The table lists the elastic constant C33 and longitudinal speed of sound of 7 crystals of space group P-62m, calculated with SevenNet-0 in SevenNet.

\begin{tabular}{lrr}
\hline
crystal & C33 (GPa) & longitudinal speed of sound (km/s) \\
\hline
ThCs2F6 & 94.7 & 3.295 \\
ThRb2F6 & 107.1 & 3.491 \\
ThK2F6 & 114.3 & 3.705 \\
ThNa2F6 & 132.1 & 3.820 \\
HfRhSi & 214.1 & 4.703 \\
CaCuSi & 114.5 & 5.413 \\
TaNb5C6 & 427.9 & 6.889 \\
\hline
\end{tabular}

- As a rule, where the elastic constant C33 is higher, the longitudinal speed of sound is higher too.
- Exceptions exist. For ThNa2F6, the elastic constant C33 is 132.1 GPa and the longitudinal speed of sound 3.820 km/s, for CaCuSi they are 114.5 GPa and 5.413 km/s, so the elastic constant C33 of ThNa2F6 is higher while its longitudinal speed of sound is lower.
- In the series ThNa2F6 132.1 GPa, ThK2F6 114.3 GPa, ThRb2F6 107.1 GPa, ThCs2F6 94.7 GPa, one element moves down its group and the elastic constant C33 falls at each step.